**Exercise: comparing gap between filled and empty levels and maximum atomic spin moment across point defects in crystals that contain silver**

The following table collects the gap between filled and empty levels and maximum atomic spin moment for 9 point defects in crystals that contain silver. Every entry comes from a calculation with PBEsol in SIESTA 5.4.2. The atomic positions and cell shapes were taken from a relaxation with r2SCAN.

| crystal | crystal structure | defect | gap between filled and empty levels (eV) | max. spin moment of an atom (μB) |
|---|---|---|---|---|
| InAgGeSe4 | I-4 | In vacancy, cell of 34 atoms | 0.23 | 0.39 |
| Na4AgCl5 | Immm | S-doped, cell of 30 atoms | 0.17 | 0.32 |
| VAg3Te4 | P-43m | Cd-doped, cell of 32 atoms | 0.11 | 0.80 |
| Mg2AlAgTe4 | I-42m | Ti-doped, cell of 40 atoms | 0.10 | 1.06 |
| AlAgS2 | I-42d | Ti-doped, cell of 32 atoms | 0.02 | 0.91 |
| Ag2O3 | Fdd2 | Pd-doped, cell of 30 atoms | 0.02 | 0.40 |
| AlAgSiO4 | I-4 | B-doped, cell of 35 atoms | 0.00 | 0.13 |
| InAgS2 | I-42d | Pt-doped, cell of 32 atoms | 0.00 | 0.50 |
| TaCr3Ag2S8 | R-3m | Cr vacancy, cell of 27 atoms | 0.00 | 3.00 |

The 3 crystals that contain sulfur have a mean gap between filled and empty levels of 0.01 eV. For the others, the mean is 0.11 eV. The maximum atomic spin moment and the gap between filled and empty levels do not seem to follow each other here in any clear way.